Calculated values of the cohesive energies for 14 crystals that contain magnesium are summarized below. The calculations used Hartree-Fock as implemented in VASP 6.6.1. All structures used here were relaxed beforehand with HSE06. Only the mean atomic mass is not a computed quantity here, as it is determined by the formula.

| crystal | cohesive energy (eV/atom) | mean atomic mass (u) |
|---|---|---|
| MgCdSe2 (P-4m2) | 2.074 | 73.66 |
| MgO (wurtzite) | 3.569 | 20.15 |
| MgTe (rock salt) | 1.780 | 75.95 |
| MgTe (wurtzite) | 2.077 | 75.95 |
| MgGeS3 (R-3) | 1.962 | 38.62 |
| MgSe (zinc blende) | 2.571 | 51.64 |
| MgGeN2 (R-3m) | 1.468 | 31.24 |
| MgZnC2N4 (P2/m) | 3.040 | 21.22 |
| MgZnO2 (P3m1) | 2.927 | 30.42 |
| MgCdS2 (P-4m2) | 2.334 | 50.21 |
| MgS (wurtzite) | 2.906 | 28.18 |
| MgCN2 (R-3m) | 3.374 | 16.08 |
| MgGeO3 (R-3) | 3.211 | 28.99 |
| MgSe (rock salt) | 2.380 | 51.64 |

The values of the cohesive energy span a range between MgGeN2, at 1.468 eV/atom, and MgO, at 3.569 eV/atom. As a rule, though not without exceptions, the crystals with the higher cohesive energies show the lower mean atomic masses. Compared with MgGeN2, MgTe (wurtzite) has a higher cohesive energy (2.077 eV/atom versus 1.468 eV/atom) but a mean atomic mass that is higher (75.95 u versus 31.24 u), contrary to the general tendency.